Crystals that contain oxygen: calculated band gaps

This table holds the band gaps that I calculated for 15 crystals that contain oxygen. The calculations were done with TPSS in VASP 6.6.1. All structures used here had first been relaxed with PBE. The column with the mean atomic mass comes from the formulas, not from the calculations.

```
crystal        structure  mean atomic mass (u)  band gap (eV)
HfTaO4            I4_1/a                  70.6            0.0
ScNbPb2O6           Pmm2                  64.8            2.4
HfWO5               I4mm                  63.2            1.6
HfTa2ZnO8             P2                  61.1            3.8
Ba2HfTiO6           Pmm2                  59.7            2.5
Sr2PtTeO6           I4/m                  59.4            0.2
ZrHfSO3             Amm2                  58.3            1.5
BaSrHfTiO6          Pmmm                  54.7            2.4
Cs4NaLi3Si2O8         P1                  42.2            3.7
TaNb2VO10             Pm                  41.3            1.6
TiNb2RuO8           P2/m                  38.6            0.0
KScNb2O6          P4/mmm                  36.6            0.0
ZrTiGe4O12            C2                  34.5            3.4
Ca2MgMoO6           I4/m                  29.6            2.4
FeSO4               Cmcm                  25.3            0.5
```

I see no clear relation between the band gap and the mean atomic mass in this table.

The results do not establish that all of these crystals can be made. Some of them are only known on paper.